## Results for crystals that contain silicon: mean nearest-neighbour distance and density

Using UPET 0.3.1, the mean nearest-neighbour distance and density of 13 crystals that contain silicon were calculated with PET-OMAD-S. The results are tabulated below. Unlike the other columns, the mean atomic mass follows from the formula alone.

| crystal | mean nearest-neighbour distance (Å) | mean atomic mass (u) | density (g/cm³) |
|---|---|---|---|
| MgSiAsP (I2_12_12_1) | 2.355 | 39.57 | 3.0 |
| Si7Sn (Amm2) | 2.378 | 39.41 | 3.0 |
| SiC2 (P-3m1) | 1.627 | 17.37 | 3.2 |
| Si5GeC4 (R3m) | 1.937 | 26.11 | 3.5 |
| Si6SnC7 (R3m) | 1.900 | 26.52 | 4.0 |
| Ti3SiO8 (C2/m) | 1.849 | 24.97 | 4.3 |
| Li2HgSiSe4 (I-4) | 2.392 | 69.80 | 4.9 |
| Zr2TiNbSi4 (Pmmm) | 2.625 | 54.45 | 5.6 |
| PdSi (rock salt) | 2.490 | 67.25 | 7.2 |
| ZrRuSi (P-62m) | 2.561 | 73.46 | 7.8 |
| SiPb (CsCl type) | 3.103 | 117.64 | 8.5 |
| TaW3Si3Ge (Pmm2) | 2.617 | 111.17 | 12.3 |
| Pt6Si2Sn (P-62m) | 2.475 | 149.48 | 16.1 |

At the top of the range in mean nearest-neighbour distance stands SiPb with 3.103 Å. At the bottom stands SiC2 with 1.627 Å. Where the mean atomic mass is higher, the mean nearest-neighbour distance is usually larger too. Not all crystals follow this pattern. For Pt6Si2Sn, the mean atomic mass is 149.48 u and thus higher than the 54.45 u of Zr2TiNbSi4, while the mean nearest-neighbour distance of Pt6Si2Sn (2.475 Å) is smaller than that of Zr2TiNbSi4 (2.625 Å).

Whether all of these crystals can be made is not shown by calculations of this kind, and some exist only on paper.